For this report I calculated the formation energy and minimum direct gap of 16 crystals that contain mercury with PBE+D3(BJ), using Quantum ESPRESSO 7.5, and the results are collected in the table. I added the mean atomic mass for comparison. It is taken from the formula and is not an output of the calculations.

| crystal | structure | mean atomic mass (u) | formation energy (eV/atom) | minimum direct gap (eV) |
|---|---|---|---|---|
| MgHgS10 | C2/m | 45.5 | -0.13 | 0.2 |
| HgPbTeSe | R3m | 153.6 | -0.15 | 0.4 |
| ZnHg2Se3 | C2 | 117.2 | -0.29 | 0.9 |
| HgIBr | P-4m2 | 135.8 | -0.60 | 0.9 |
| Hg2IO | C2/c | 136.0 | -0.40 | 1.0 |
| CdHgI4 | C2/m | 136.8 | -0.69 | 1.2 |
| HgO | P3_221 | 108.3 | -0.33 | 1.3 |
| Hg2SiO4 | Fddd | 70.5 | -1.39 | 1.5 |
| HgPb2I6 | P3m1 | 152.9 | -0.80 | 1.5 |
| CaHgCl4 | P-4m2 | 63.7 | -1.56 | 1.8 |
| CdHgCl4 | P-4m2 | 75.8 | -0.89 | 1.9 |
| Cs2HgSe | Heusler | 136.3 | -0.80 | 1.9 |
| ZnHgCl4 | P-4m2 | 68.0 | -0.92 | 2.2 |
| Cd3HgBr3Cl5 | Cm | 79.6 | -1.02 | 2.3 |
| CaHgF4 | Cmmm | 52.8 | -2.65 | 2.6 |
| Cd2HgCl6 | C2/m | 70.9 | -1.02 | 2.7 |

Of all the crystals in the table, Cd2HgCl6 has the largest minimum direct gap (2.7 eV) and MgHgS10 the smallest (0.2 eV). When I compared the formation energy with the minimum direct gap, a higher formation energy was most of the time linked to a smaller minimum direct gap. An example that breaks the pattern is CdHgCl4 compared with Hg2SiO4. Its formation energy (-0.89 eV/atom) is higher than that of Hg2SiO4 (-1.39 eV/atom), and still its minimum direct gap (1.9 eV) is larger than the 1.5 eV of Hg2SiO4. The mean minimum direct gap is 2.2 eV among the 5 crystals that contain chlorine and 1.2 eV among those that do not.